**A table of density of states near the Fermi level and mean nearest-neighbour distance for films that contain molybdenum**

Below are 16 films that contain molybdenum with their density of states near the Fermi level and mean nearest-neighbour distance, each calculated with LDA using CP2K.

| crystal | crystal structure | film | DOS within 0.2 eV of the Fermi level (states/eV per atom) | mean nearest-neighbour distance (Å) |
|---|---|---|---|---|
| TiMo(010) | Cmmm | 6.9 Å | 1.075 | 2.606 |
| Ti2AlMo(110) | Heusler | 8.9 Å | 1.003 | 2.618 |
| CoNiMo2(110) | Pmmm | 8.6 Å | 0.956 | 2.501 |
| MoP(11-20) | WC type | 6.4 Å | 0.753 | 2.382 |
| AlMoSi(001) | – | 8 Å, Al at the surface | 0.733 | 2.560 |
| MoSi2(110) | I4/mmm | 4.6 Å | 0.704 | 2.497 |
| MoSiAs(001) | – | 8 Å, As at the surface | 0.682 | 2.589 |
| AlMoB(001) | Cmcm | 4.6 Å | 0.645 | 2.116 |
| Mo2C(010) | Pbcn | 12.1 Å | 0.626 | 2.063 |
| MoSiGe(001) | – | 8 Å, Ge at the surface | 0.584 | 2.564 |
| MoC(11-20) | WC type | 5.8 Å | 0.568 | 2.072 |
| VMoN2(10-10) | P-3m1 | 4.8 Å | 0.554 | 1.998 |
| ZrTiMo2C4(010) | C2/m | 7.7 Å | 0.535 | 2.065 |
| Co2MoB4(100) | Immm | 7.6 Å | 0.503 | 1.893 |
| TiMoSi4(110) | F222 | 8.1 Å | 0.503 | 2.459 |
| TiMo2S4(010) | C2/m | 4.7 Å | 0.448 | 2.316 |

There is a tendency for the density of states near the Fermi level and the mean nearest-neighbour distance to rise together, so a higher density of states near the Fermi level usually comes with a larger mean nearest-neighbour distance. One exception is Mo2C(010), with a density of states near the Fermi level of 0.626 states/eV per atom and a mean nearest-neighbour distance of 2.063 Å, compared with TiMoSi4(110), with a density of states near the Fermi level of 0.503 states/eV per atom and a mean nearest-neighbour distance of 2.459 Å. Its density of states near the Fermi level is higher, but its mean nearest-neighbour distance is smaller. The mean nearest-neighbour distance is largest for Ti2AlMo(110), with 2.618 Å, and smallest for Co2MoB4(100), with 1.893 Å.